**Crystals of space group C2/c: transverse speed of sound and shear modulus**

The table lists the transverse speed of sound and shear modulus of 10 crystals of space group C2/c, calculated with SevenNet-0 in SevenNet.

```json
[
  {"crystal": "Na3I2Cl", "transverse speed of sound (km/s)": 1.6, "shear modulus (GPa)": 8.42},
  {"crystal": "Na3ICl2", "transverse speed of sound (km/s)": 1.9, "shear modulus (GPa)": 10.10},
  {"crystal": "Li6Hf2Se7", "transverse speed of sound (km/s)": 2.0, "shear modulus (GPa)": 20.05},
  {"crystal": "Ba2TeO5", "transverse speed of sound (km/s)": 2.3, "shear modulus (GPa)": 30.54},
  {"crystal": "Li6Hf2S7", "transverse speed of sound (km/s)": 2.6, "shear modulus (GPa)": 24.61},
  {"crystal": "Sr2TeO5", "transverse speed of sound (km/s)": 2.9, "shear modulus (GPa)": 46.56},
  {"crystal": "Ca2TeO5", "transverse speed of sound (km/s)": 3.3, "shear modulus (GPa)": 48.97},
  {"crystal": "TiVO4", "transverse speed of sound (km/s)": 3.5, "shear modulus (GPa)": 52.37},
  {"crystal": "LuScSi2O7", "transverse speed of sound (km/s)": 3.7, "shear modulus (GPa)": 64.36},
  {"crystal": "MgTiO3", "transverse speed of sound (km/s)": 3.8, "shear modulus (GPa)": 49.06}
]
```

The highest transverse speed of sound in the table belongs to MgTiO3, 3.8 km/s, the lowest to Na3I2Cl, 1.6 km/s. Shear modulus and transverse speed of sound tend to rise together, with a higher shear modulus mostly paired with a higher transverse speed of sound. Compare Ba2TeO5 with Li6Hf2S7: shear modulus 30.54 GPa against 24.61 GPa, transverse speed of sound 2.3 km/s against 2.6 km/s. The shear modulus of Ba2TeO5 is higher, and still its transverse speed of sound is lower. For the 6 crystals that contain oxygen, the mean transverse speed of sound is 3.2 km/s. For the rest it is 2.0 km/s.